Below are density of states near the Fermi level and maximum atomic spin moment for 9 point defects in crystals that contain titanium. The values come from PBE calculations run in Quantum ESPRESSO 7.5.

```json
[
  {"crystal": "TiVO4", "crystal structure": "Cmmm", "defect": "Ti vacancy, +1% biaxial strain in the (001) plane, cell of 23 atoms", "DOS within 0.4 eV of the Fermi level (states/eV per atom)": 0.1, "max. spin moment of an atom (μB)": 0.0},
  {"crystal": "TiHClO", "crystal structure": "Pmm2", "defect": "12.5% S", "DOS within 0.4 eV of the Fermi level (states/eV per atom)": 0.4, "max. spin moment of an atom (μB)": 1.0},
  {"crystal": "ZrTiCrN3", "crystal structure": "P3m1", "defect": "N vacancy (next to 3 Ti and 3 Zr), cell of 23 atoms", "DOS within 0.4 eV of the Fermi level (states/eV per atom)": 0.4, "max. spin moment of an atom (μB)": 2.1},
  {"crystal": "Ti2VCN2", "crystal structure": "P-3m1", "defect": "Nb-doped, cell of 24 atoms", "DOS within 0.4 eV of the Fermi level (states/eV per atom)": 0.5, "max. spin moment of an atom (μB)": 0.0},
  {"crystal": "Ti4VCN4", "crystal structure": "R3m", "defect": "8.33% O", "DOS within 0.4 eV of the Fermi level (states/eV per atom)": 0.5, "max. spin moment of an atom (μB)": 0.5},
  {"crystal": "Ti4AlCdC2", "crystal structure": "P-6m2", "defect": "Fe-doped, cell of 32 atoms", "DOS within 0.4 eV of the Fermi level (states/eV per atom)": 0.7, "max. spin moment of an atom (μB)": 2.8},
  {"crystal": "TiAl5CoMo", "crystal structure": "P4/mmm", "defect": "Co-on-Al antisite (next to 8 Al and 4 Mo), cell of 32 atoms", "DOS within 0.4 eV of the Fermi level (states/eV per atom)": 0.8, "max. spin moment of an atom (μB)": 1.7},
  {"crystal": "TiCo6Mo", "crystal structure": "P-6m2", "defect": "Ti-on-Co antisite (site 2 of 2), cell of 24 atoms", "DOS within 0.4 eV of the Fermi level (states/eV per atom)": 1.0, "max. spin moment of an atom (μB)": 0.4},
  {"crystal": "TiNbCo4", "crystal structure": "F-43m", "defect": "Ta-doped, cell of 24 atoms", "DOS within 0.4 eV of the Fermi level (states/eV per atom)": 1.5, "max. spin moment of an atom (μB)": 0.5}
]
```

In this table, density of states near the Fermi level and maximum atomic spin moment show no clear relation.